**Crystals that contain lithium: effective hole mass, Poisson's ratio and elastic constant C44**

For 15 crystals that contain lithium, I calculated the effective hole mass, Poisson's ratio and elastic constant C44 with LDA, using SIESTA 5.4.2. The values are collected below.

| crystal | structure | hole mass (mₑ) | Poisson's ratio | C44 (GPa) |
|---|---|---|---|---|
| NaLi5Bi2 | P3m1 | 0.2 | 0.19 | 13.9 |
| NaLi5As2 | P3m1 | 0.5 | 0.19 | 21.6 |
| LiTaO2 | P6_3/mmc | 0.6 | 0.22 | 74.8 |
| Li2TaNbO6 | R-3 | 1.6 | 0.24 | 115.3 |
| LiYTe2 | R-3m | 0.4 | 0.24 | 21.9 |
| NaLiCl2 | P4/mmm | 1.1 | 0.25 | 16.7 |
| NaLiBr2 | P4/mmm | 0.8 | 0.25 | 13.5 |
| CsLiSe | P4/nmm | 0.9 | 0.25 | 11.2 |
| NaLiTaNbO6 | R3 | 2.3 | 0.26 | 74.0 |
| Li3TaS4 | P-43m | 1.7 | 0.26 | 3.0 |
| LiInS2 | P3m1 | 0.7 | 0.33 | 11.3 |
| LiIn3P2Te2 | P-4m2 | 0.2 | 0.34 | 13.2 |
| LiAl2AgTe4 | I-4 | 0.4 | 0.34 | 21.3 |
| Li4I3Cl | P3m1 | 0.8 | 0.37 | 8.0 |
| LiAu3O2 | R-3m | 0.2 | 0.47 | 7.2 |

Averaged over the 4 crystals that contain tantalum, the effective hole mass is 1.6 mₑ. For the rest of the table the mean is 0.6 mₑ. I see no clear relation between the effective hole mass and the elastic constant C44 in this table.